**Electron affinity and band gap of films with (100) faces**

The table below lists the electron affinity and band gap of 8 films with (100) faces, calculated with HSE06@PBE in GPAW 26.7.0. The structures themselves were relaxed with PBEsol, not with the method used for the values.

| crystal | crystal structure | film | electron affinity (eV) | band gap (eV) |
|---|---|---|---|---|
| GeO2(100) | Pbcn | 8.7 Å | 6.34 | 3.4 |
| AlGa2SbAs2(100) | Imm2 | 8.3 Å | 3.77 | 1.3 |
| TeSe5(100) | C2 | 5.3 Å | 5.25 | 0.9 |
| Ba2CaB2O6(100) | C2/m | 12.6 Å | 0.83 | 4.5 |
| Zn5Te4Se(100) | I-4 | 14.2 Å | 3.70 | 2.1 |
| NaN3(100) | C2/m | 14.8 Å | 0.88 | 5.4 |
| ZnTl2GeSe4(100) | I-42m | 11.9 Å | 4.84 | 1.1 |
| LiGaS2(100) | Pna2_1 | 9.8 Å | 3.21 | 3.6 |

Start with the extremes: the electron affinity is largest for GeO2(100), at 6.34 eV, and smallest for Ba2CaB2O6(100), at 0.83 eV. Crystals with a larger band gap mostly have a smaller electron affinity. AlGa2SbAs2(100) and GeO2(100) break the rule: GeO2(100) has a larger band gap (3.4 eV against 1.3 eV) and still a larger electron affinity (6.34 eV against 3.77 eV).